## Calculated ionisation energy, minimum direct gap and electron affinity of films with (100) faces

This table holds calculated values of the ionisation energy, minimum direct gap and electron affinity for 8 films with (100) faces, obtained with PBEsol in the unnamed code.

```
crystal        crystal structure             film  ionisation energy (eV)  minimum direct gap (eV)  electron affinity (eV)
LaScO3(100)                 Pnma            8.6 Å                   5.718                     3.67                     2.1
CaPbH4(100)               Pmn2_1            5.4 Å                   3.429                     1.05                     2.6
YSc2InN4(100)              I-4m2            6.9 Å                   3.763                     0.87                     2.9
MgH2(100)                 rutile           11.2 Å                   5.968                     3.39                     2.9
Si2Sn(100)                  Imma  6.1 Å, H-capped                   4.609                     0.89                     3.7
YNbO4(100)                  P2_1           15.3 Å                   6.833                     2.67                     4.2
Bi2Se3(100)                 Pnma           11.7 Å                   5.293                     1.01                     4.4
CdHgS2(100)               Pna2_1            7.2 Å                   5.731                     1.11                     4.6
```

LaScO3(100) has the largest minimum direct gap in the table, 3.67 eV, and YSc2InN4(100) has the smallest, 0.87 eV. On the whole, the minimum direct gap rises with the ionisation energy, with some exceptions. Compared with CaPbH4(100), Si2Sn(100) has a higher ionisation energy, 4.609 eV against 3.429 eV, but a minimum direct gap that is smaller, 0.89 eV against 1.05 eV. Although LaScO3(100) and CdHgS2(100) share almost the same ionisation energy (5.718 eV and 5.731 eV), their minimum direct gap is clearly different, 3.67 eV and 1.11 eV.